Below are 6 sulfur vacancies in crystals that contain oxygen with their defect formation energy and maximum gap near the Fermi level. The values come from calculations with PBE, run in GPAW 26.7.0.

| crystal | crystal structure | defect | defect formation energy (eV) | max. gap near the Fermi level (eV) |
|---|---|---|---|---|
| TiPbSO2 | P4mm | S vacancy, cell of 29 atoms | 2.796 | 0.68 |
| ZrSO | P4/nmm | S vacancy, cell of 23 atoms | 2.862 | 1.26 |
| RbHf2AlS5O | Amm2 | S vacancy (next to 1 Al), cell of 29 atoms | 3.068 | 1.01 |
| La2SO2 | P-3m1 | S vacancy, cell of 29 atoms | 4.762 | 2.47 |
| BaPbS2O8 | Pmc2_1 | S vacancy (site 2 of 2), cell of 23 atoms | 8.395 | 1.92 |
| CaSO4 | F-43m | S vacancy, cell of 23 atoms | 13.930 | 2.34 |

The maximum gap near the Fermi level ranges from 0.68 eV for the S vacancy in TiPbSO2 to 2.47 eV for the S vacancy in La2SO2. Crystals with a higher defect formation energy mostly have a larger maximum gap near the Fermi level too. An exception is the S vacancy in RbHf2AlS5O. It has a higher defect formation energy than the S vacancy in ZrSO (3.068 eV and 2.862 eV), yet a smaller maximum gap near the Fermi level (1.01 eV and 1.26 eV).

Defect energies are for neutral defects. Atoms are taken from or given to the pure elements.